The table below gives the effective hole mass and band gap of 17 crystals of four elements, calculated with RPBE in SIESTA. All geometries had been relaxed with PBEsol prior to the calculations reported here. The mean atomic mass comes from the formula of each crystal rather than from the calculations. With RPBE, calculated band gaps tend to fall below measured values.

```
crystal,structure,hole mass (mₑ),mean atomic mass (u),band gap (eV)
HfTiPb2O6,P4/mmm,0.45,74,1.7
VGaPb2O6,Pmm2,0.58,63,1.0
BaTiAl2O6,R32,1.02,34,1.6
TiSnPb2O6,P4mm,0.69,68,1.7
AlGa2InS6,R3,0.64,47,1.3
AlGa2In2P5,R3m,0.25,55,1.1
Sc3AlGa2N6,C2/m,0.27,32,0.5
Al2Ga5As6P,R3m,0.16,63,1.2
Y2Sc2InN5,R3m,0.43,45,0.6
Li2TaNbO6,R3,2.01,38,3.5
AlGa2In2N5,R3m,0.35,47,0.7
Sc2InBN4,Cm,1.20,34,1.0
Ga3In2BN6,P3m1,0.42,44,0.8
HfSnPb2O6,P4mm,0.97,81,2.4
BaZrAl2O6,R32,1.08,38,3.1
CaLa3As3S,P-6m2,0.34,89,0.6
HfTiSn2O6,I4mm,0.48,56,1.5
```

In most cases, a crystal whose effective hole mass is larger also has a larger band gap. One exception is Sc2InBN4. Its effective hole mass of 1.20 mₑ is larger than the 0.45 mₑ of HfTiPb2O6, but its band gap, 1.0 eV, is smaller than that of HfTiPb2O6, 1.7 eV.

Of the crystals listed, 7 contain gallium. Their mean effective hole mass is 0.38 mₑ, compared with 0.87 mₑ for the others. The largest effective hole mass in the table belongs to Li2TaNbO6, at 2.01 mₑ, and the smallest to Al2Ga5As6P, at 0.16 mₑ.